# Calculated Fermi velocity and mean nearest-neighbour distance of crystals of space group R3m

The table below lists the Fermi velocity and mean nearest-neighbour distance of 11 crystals of space group R3m, all calculated with PBE in VASP 6.6.1.

```
crystal	mean Fermi velocity (×10⁵ m/s)	mean nearest-neighbour distance (Å)
EuCdTeS	1.20	2.91
MnCdAsCl	2.74	2.54
InCuO2	1.85	2.08
NbAuGeC	5.14	2.21
ZrWBC	4.51	2.25
TiAlWC	3.26	2.28
TaGaGeC	6.79	2.16
CdCoO2	1.42	2.02
CoNi2Pd	2.75	2.50
InBBi2	6.22	2.58
GaAgSn	10.05	2.85
```

The Fermi velocity ranges from 1.20 ×10⁵ m/s for EuCdTeS up to 10.05 ×10⁵ m/s for GaAgSn. Knowing the mean nearest-neighbour distance of a crystal in this table tells us little about its Fermi velocity. Splitting the table in two, we find a mean Fermi velocity of 1.79 ×10⁵ m/s for the 3 crystals that contain cadmium and of 5.07 ×10⁵ m/s for the rest.